## Calculated layer spacing and energy above the bulk of sheets that contain copper

Listed below are 10 sheets that contain copper together with their layer spacing and energy above the bulk. These values were obtained from calculations with PET-OMat-S+D3(BJ) performed in UPET.

```
crystal             form  layer spacing (Å)  energy above the bulk (J/m²)
Cu2SO4          3 layers             3.6409                          0.61
InCuTe2         5 layers             5.8361                          0.52
CuTe2Cl         3 layers             5.3376                          0.48
Cu2WSe2S2       2 layers             5.1590                          0.46
CuAgI2          2 layers             6.1734                          0.38
CuCl            3 layers             5.6102                          0.35
GaCuI4          2 layers             6.5117                          0.30
InCuP2Se6       2 layers             6.4220                          0.28
GaCuBr4         3 layers             6.0911                          0.26
Al2Cu2Bi2S3Cl8  2 layers            11.5798                          0.24
```

A tendency was apparent for the layer spacing to be smaller in crystals whose energy above the bulk was higher. A comparison of InCuTe2 and Cu2WSe2S2 gave a contrary result: InCuTe2 had a higher energy above the bulk (0.52 J/m², against 0.46 J/m² for Cu2WSe2S2), but its layer spacing was larger (5.8361 Å, against 5.1590 Å).

The largest layer spacing in the table was found for Al2Cu2Bi2S3Cl8 (11.5798 Å), the smallest for Cu2SO4 (3.6409 Å). A mean layer spacing of 7.5092 Å was found for the 3 crystals that contain chlorine, and one of 5.6906 Å for the rest.